**Table of substitution energy, distance to the site's neighbours and change in volume per atom for indium-doped crystals**

This table collects our BEEF-vdW results for the substitution energy, distance to the site's neighbours and change in volume per atom of 6 indium-doped crystals. We run all calculations in VASP 6.6.1.

```json
[
  {"crystal": "ZnCu2GeS4", "crystal structure": "I-42m", "defect": "In-doped, cell of 40 atoms", "substitution energy (eV)": -0.281, "mean distance to neighbours (Å)": 2.49, "change in volume (%)": 1.4},
  {"crystal": "Al3Pt2", "crystal structure": "P-3m1", "defect": "In-doped, cell of 45 atoms", "substitution energy (eV)": 1.440, "mean distance to neighbours (Å)": 2.72, "change in volume (%)": 1.3},
  {"crystal": "ScTe", "crystal structure": "NiAs type", "defect": "In-doped, cell of 36 atoms", "substitution energy (eV)": 1.913, "mean distance to neighbours (Å)": 3.15, "change in volume (%)": 2.2},
  {"crystal": "HfNi2Si2", "crystal structure": "I4/mmm", "defect": "In-doped, cell of 25 atoms", "substitution energy (eV)": 2.661, "mean distance to neighbours (Å)": 2.49, "change in volume (%)": 3.5},
  {"crystal": "CoSi2", "crystal structure": "fluorite", "defect": "In-doped, cell of 48 atoms", "substitution energy (eV)": 4.061, "mean distance to neighbours (Å)": 2.65, "change in volume (%)": 3.4},
  {"crystal": "NiSi2", "crystal structure": "fluorite", "defect": "In-doped, cell of 48 atoms", "substitution energy (eV)": 4.584, "mean distance to neighbours (Å)": 2.67, "change in volume (%)": 4.4}
]
```

As a tendency, the table pairs a higher substitution energy with a larger change in volume per atom. In-doped Al3Pt2 and In-doped ZnCu2GeS4 go against this tendency: In-doped Al3Pt2 has the higher substitution energy (1.440 eV against -0.281 eV), yet its change in volume per atom is smaller, 1.3 % against 1.4 %. The change in volume per atom is largest for In-doped NiSi2, at 4.4 %, and smallest for In-doped Al3Pt2, at 1.3 %. The mean change in volume per atom comes to 3.8 % for the 3 crystals that contain silicon and to 1.6 % for the others.

The defects carry no charge, and the energies assume exchange of atoms with the pure elements.